Calculated elastic constant C33, entropy at 298 K and bulk modulus for crystals that contain potassium

Listed here are 9 crystals that contain potassium with their elastic constant C33, entropy at 298 K and bulk modulus, as calculated with PBEsol in VASP 6.6.1.

\begin{tabular}{lrrrr}
\hline
crystal & structure & C33 (GPa) & entropy at 298 K (J/(K·mol of atoms)) & bulk modulus (GPa) \\
\hline
KSbO3 & R-3 & 88.1 & 22 & 71.86 \\
KRh2P2 & I4/mmm & 56.7 & 29 & 60.31 \\
KCu2Se2 & I4/mmm & 42.4 & 41 & 38.30 \\
KCdAs & P4/nmm & 43.2 & 43 & 29.67 \\
KZnSb & P6\_3/mmc & 29.9 & 44 & 28.04 \\
KCdSb & P4/nmm & 36.4 & 47 & 24.82 \\
KCdBi & P4/nmm & 32.0 & 50 & 22.06 \\
K3Sb & P6\_3/mmc & 29.0 & 51 & 13.02 \\
K3Bi & P6\_3/mmc & 26.4 & 54 & 11.69 \\
\hline
\end{tabular}

The order by bulk modulus is the exact reverse of the order by entropy at 298 K for every crystal in the table. The highest entropy at 298 K in the table belongs to K3Bi (54 J/(K·mol of atoms)), the lowest to KSbO3 (22 J/(K·mol of atoms)). In the series KCdAs 43 J/(K·mol of atoms), KCdSb 47 J/(K·mol of atoms), KCdBi 50 J/(K·mol of atoms) a single element is replaced by the next one down its group each time, and each replacement raises the entropy at 298 K.